I calculated the minimum direct gaps of 6 crystals of two elements with HSE06+D3(BJ)-ATM, using the unnamed code, and collect the results in the table below. All calculations start from structures that I relaxed previously with PBE. The mean atomic mass follows from the formula and does not depend on the calculations.

| crystal | structure | mean atomic mass (u) | minimum direct gap (eV) |
|---|---|---|---|
| InN | wurtzite | 64.4 | 0.55 |
| ZnTe | P6_3mc | 96.5 | 2.08 |
| GaN | wurtzite | 41.9 | 2.92 |
| TiO2 | I4_1/amd | 26.6 | 3.93 |
| GeC | zinc blende | 42.3 | 4.27 |
| SiO2 | C2 | 20.0 | 7.42 |

I observe a general tendency for the minimum direct gap to be smaller in crystals whose mean atomic mass is higher, with some exceptions. This does not hold for ZnTe and InN. Although ZnTe has the higher mean atomic mass (96.5 u against 64.4 u), its minimum direct gap (2.08 eV) is larger than that of InN (0.55 eV). The calculated minimum direct gap is smallest for InN, with 0.55 eV, and largest for SiO2, with 7.42 eV.